Numerical experiment: band gaps of crystals of space group Fm-3m

In this experiment 14 crystals of space group Fm-3m were calculated with PBEsol in CP2K 2026.2, and their band gaps are set out below. The crystal structures had been relaxed beforehand with PBE. Only the mean atomic mass is not a computed value. It is given by the formula of each crystal.

```
crystal     band gap (eV)  mean atomic mass (u)
RbKMn2F6            2.639                    35
Ba2NiMoO6           0.897                    53
Ba2CoMoO6           0.000                    53
NaLaHf2O6           2.980                    61
Cs2VTlF6            0.000                    64
Cs2TlFeF6           1.134                    64
Cs2TlNiF6           0.000                    64
MgPb2TeO6           1.975                    66
Cs2InTlF6           3.843                    70
Ba2TaBiO6           2.606                    76
TaPb2AsO6           1.023                    77
TaPb2SbO6           0.176                    81
Ba2TaBiS6           0.967                    86
Ba2TaBiSe6          0.443                   114
```

Whether the band gap is high or low tells little about the mean atomic mass of these crystals.